Crystals that contain tin compared by maximum atomic spin moment, density and mean nearest-neighbour distance

The maximum atomic spin moment, density and mean nearest-neighbour distance of 11 crystals that contain tin were calculated with PBE in VASP and are gathered in the table that follows.

```
crystal              max. spin moment of an atom (μB)  density (g/cm³)  mean nearest-neighbour distance (Å)
BaFe2SnO6 (P4/mmm)                               2.85              6.5                                 2.09
Fe3Sn (P6_3/mmc)                                 2.34              8.5                                 2.54
CdCuSn2O4 (Amm2)                                 0.51              6.2                                 2.10
Mn3SnN (Pm-3m)                                   1.04              8.5                                 2.10
MnSnN2 (C2/m)                                    4.28              7.0                                 2.26
SrFeSnAsO6 (R3)                                  3.94              5.3                                 2.00
YMn6Sn6 (P6/mmm)                                 2.35              8.1                                 2.77
ZnCuSn2O6 (Cm)                                   0.60              5.6                                 2.00
V4Co3Ni5Sn4 (P-43m)                              0.05              8.7                                 2.58
CdCu2SnO4 (P-3m1)                                0.19              5.8                                 1.93
CrCu2SnS4 (I-42m)                                2.28              4.3                                 2.31
```

At 4.28 μB, the maximum atomic spin moment of MnSnN2 is the largest listed, whereas that of V4Co3Ni5Sn4, at 0.05 μB, is the smallest. Whatever the maximum atomic spin moment, the density varies without any evident dependence on it in this set. A mean maximum atomic spin moment of 3.04 μB is found for the 3 crystals that contain iron, compared with 1.41 μB for all other entries.